Band gaps of crystals of space group C2 that contain oxygen

Below are band gaps of 10 crystals of space group C2 that contain oxygen. None of the values is measured. They were computed in GPAW with SCAN. The structures were relaxed beforehand with PBEsol. The formula determines the mean atomic mass. No calculation was involved.

| crystal | mean atomic mass (u) | band gap (eV) |
|---|---|---|
| SiGeSn2O8 | 39 | 3.22 |
| Li4ZrTiO6 | 22 | 3.50 |
| SnC3O8 | 24 | 3.55 |
| Si2SnO6 | 30 | 3.98 |
| Si3SnO8 | 28 | 4.17 |
| YInSi2O7 | 34 | 4.29 |
| TiGe2O6 | 32 | 4.73 |
| Hf2SiGeO8 | 49 | 5.12 |
| Si2GeO6 | 25 | 5.41 |
| Si3GeO8 | 24 | 5.45 |

The band gap and the mean atomic mass show no clear relation in this table. Split the table by whether the crystals contain tin. The 4 that do average 3.73 eV in band gap. The rest average 4.75 eV.